For 8 crystals of space group P2_1/m that contain sulfur, the volume per atom, density, band gap and formation energy given below were calculated with PBE+D3(BJ) using VASP. With PBE+D3(BJ), calculated band gaps usually come out smaller than measured ones.

```
crystal   volume per atom (Å³)  density (g/cm³)  band gap (eV)  formation energy (eV/atom)
Sb4Te3S3                 27.94              5.7          0.353                      -0.207
NaHS                     16.25              1.9          3.397                      -0.782
Sb2SeSI2                 29.77              5.7          1.357                      -0.508
CdSCl                    22.31              4.5          0.000                      -0.747
Sb4Se3S3                 24.95              5.5          0.776                      -0.321
TiSeS                    19.38              4.5          0.000                      -1.266
TiS3                     17.77              3.4          0.236                      -1.139
W2SeS3                   18.07              8.3          0.829                      -0.845
```

Of the crystals listed, Sb2SeSI2 has the largest volume per atom (29.77 Å³) and NaHS the smallest volume per atom (16.25 Å³). The formation energy broadly follows the volume per atom: crystals whose volume per atom is larger mostly have a higher formation energy.

Although the volume per atom of TiSeS is larger than that of NaHS (19.38 Å³ against 16.25 Å³), its formation energy is lower (-1.266 eV/atom against -0.782 eV/atom). The volume per atom averages 27.55 Å³ among the 3 crystals that contain antimony and 18.76 Å³ among the rest.